**Mean nearest-neighbour distance, work function and density of states near the Fermi level of films with (10-10) faces**

The table below contains 11 films with (10-10) faces. For each of them it gives the mean nearest-neighbour distance, work function and density of states near the Fermi level, which were calculated with PBEsol using VASP.

```
crystal,crystal structure,film,mean nearest-neighbour distance (Å),work function (eV),DOS within 0.2 eV of the Fermi level (states/eV per atom)
Mg(10-10),hcp,11.0 Å,3.104,3.663,0.41
ZrHf(10-10),R-3m,6.3 Å,2.963,3.753,1.26
LaInPd2(10-10),P6_3/mmc,12.0 Å,2.769,3.375,0.62
PtTe(10-10),NiAs type,11.0 Å,2.759,4.656,0.51
ZrRu2(10-10),P6_3/mmc,4.4 Å,2.584,3.864,1.44
MgAgPtSi(10-10),–,"7 Å, Ag at the surface",2.516,4.489,0.48
TaCo2(10-10),P6_3/mmc,4.1 Å,2.376,4.188,1.53
Ni2RuSi6(10-10),P-3m1,6.7 Å,2.304,4.846,0.41
CoNiS2(10-10),P-3m1,11.6 Å,2.228,5.349,0.86
Ta3Mo3As2N4(10-10),–,"8 Å, As at the surface",2.211,4.851,0.56
Al2PN(10-10),R-3m,5.4 Å,2.039,4.685,0.24
```

The largest work function in the table belongs to CoNiS2(10-10), at 5.349 eV. The smallest belongs to LaInPd2(10-10), at 3.375 eV. Crystals with a larger mean nearest-neighbour distance mostly have a smaller work function, though not in every case. Compare PtTe(10-10) with TaCo2(10-10). Although PtTe(10-10) has the larger mean nearest-neighbour distance (2.759 Å, against 2.376 Å for TaCo2(10-10)), its work function of 4.656 eV is larger than the 4.188 eV of TaCo2(10-10).